10 sheets that contain tellurium, each with its layer spacing, energy above the bulk and mean nearest-neighbour distance. The numbers come from my PET-OMat-S+D3(BJ) calculations in UPET.

| crystal | form | layer spacing (Å) | energy above the bulk (J/m²) | mean nearest-neighbour distance (Å) |
|---|---|---|---|---|
| Al2TeSe | 4 layers | 8.2683 | 0.285 | 2.553 |
| BiTeI | 2 layers | 6.8997 | 0.285 | 3.112 |
| Ga4Te2SeS | 2 layers | 8.0825 | 0.306 | 2.474 |
| ZnPbTe2 | 3 layers | 8.3887 | 0.335 | 2.758 |
| HgPbTe2 | 2 layers | 8.2801 | 0.353 | 2.894 |
| In2Te5 | 2 layers | 6.7139 | 0.366 | 2.826 |
| BiSb7Te12 | 2 layers | 10.1060 | 0.390 | 3.021 |
| Bi2Sb4Te7Se2 | 2 layers | 9.9946 | 0.400 | 2.997 |
| InCuTe2 | 3 layers | 5.8424 | 0.514 | 2.782 |
| TaIrTe4 | 2 layers | 6.4964 | 0.601 | 2.706 |

The layer spacing and the energy above the bulk show no clear connection here.